The following table covers 9 crystals that contain phosphorus. It shows their calculated density of states near the Fermi level and Fermi velocity, obtained with TPSS in Quantum ESPRESSO. Before these calculations, each structure had been relaxed with r2SCAN. The mean atomic mass is not a calculated result. It follows directly from the formula of each crystal.

| crystal | structure | DOS within 0.2 eV of the Fermi level (states/eV per atom) | mean Fermi velocity (×10⁵ m/s) | mean atomic mass (u) |
|---|---|---|---|---|
| BP | WC type | 0.298 | 14.5 | 20.9 |
| BP | rock salt | 0.379 | 11.1 | 20.9 |
| BP | NiAs type | 0.264 | 10.6 | 20.9 |
| MoP | NiAs type | 0.424 | 5.9 | 63.5 |
| TaP | rock salt | 0.677 | 7.3 | 106.0 |
| WP | zinc blende | 1.379 | 3.5 | 107.4 |
| WP | WC type | 0.399 | 6.6 | 107.4 |
| WP | rock salt | 1.023 | 5.6 | 107.4 |
| WP | NiAs type | 0.378 | 6.8 | 107.4 |

For most crystals here, the Fermi velocity and the density of states near the Fermi level change in opposite directions. A higher Fermi velocity usually comes with a lower density of states near the Fermi level. Not every pair fits. Compare TaP (Fermi velocity 7.3 ×10⁵ m/s, density of states near the Fermi level 0.677 states/eV per atom) with WP (WC type) (Fermi velocity 6.6 ×10⁵ m/s, density of states near the Fermi level 0.399 states/eV per atom). The Fermi velocity is higher for TaP, and yet the density of states near the Fermi level is higher. The Fermi velocity is highest for BP (WC type) (14.5 ×10⁵ m/s) and lowest for WP (zinc blende) (3.5 ×10⁵ m/s). Averaged over the 3 crystals that contain boron, the Fermi velocity is 12.1 ×10⁵ m/s. Averaged over all other crystals, it is 6.0 ×10⁵ m/s.